Calculations with r2SCAN in VASP 6.6.1 provided the band gaps of 11 crystals of space group P6_3mc, which are summarized in the table below. These calculations start from structures that had previously been relaxed with PBEsol. Unlike the other columns, the mean atomic mass is taken from the formula and not from the calculations.

| crystal | band gap (eV) | mean atomic mass (u) |
|---|---|---|
| TiSiC2 | 1.44 | 25.0 |
| VSiC2 | 0.00 | 25.8 |
| Al2InN3 | 1.72 | 35.1 |
| NbSiC2 | 0.00 | 36.3 |
| ZnS | 2.85 | 48.7 |
| TaSiC2 | 0.00 | 58.3 |
| Ga3As2P | 1.17 | 65.0 |
| CdS | 1.63 | 72.2 |
| KSnAs | 0.77 | 77.6 |
| ZnTe | 1.95 | 96.5 |
| NdCuSn | 0.00 | 108.8 |

The 4 crystals that contain silicon have a mean band gap of 0.36 eV, the others one of 1.44 eV. The band gap does not follow the mean atomic mass in any evident way for this set of crystals.